Using rev-vdW-DF2 as implemented in VASP, we obtain the density of states near the Fermi level, volume per atom and density of 11 crystals that contain nitrogen, shown in the table.

| crystal | structure | DOS within 0.2 eV of the Fermi level (states/eV per atom) | volume per atom (Å³) | density (g/cm³) |
|---|---|---|---|---|
| Ti4CN2 | I-4m2 | 0.693 | 10.977 | 5.0 |
| FePb2N2 | I4/mmm | 0.517 | 18.847 | 8.8 |
| Sc3InN | Pm-3m | 0.479 | 17.520 | 5.0 |
| ZrNbN2 | P4/mmm | 0.452 | 11.439 | 7.7 |
| HfPbAsN | P3m1 | 0.371 | 21.888 | 9.0 |
| Al2PN | P-3m1 | 0.300 | 11.837 | 3.5 |
| Zr3CN2 | I4/mmm | 0.276 | 12.320 | 7.0 |
| MnPb2N2 | I4/mmm | 0.273 | 19.096 | 8.6 |
| ScBN2 | Cmm2 | 0.239 | 13.257 | 2.6 |
| Ga3In2As2N3 | R3m | 0.192 | 17.137 | 6.1 |
| BSbN2 | C2/m | 0.120 | 12.199 | 5.5 |

The density of states near the Fermi level ranges from 0.120 states/eV per atom for BSbN2 to 0.693 states/eV per atom for Ti4CN2. We find no clear connection between the density and the density of states near the Fermi level of these crystals.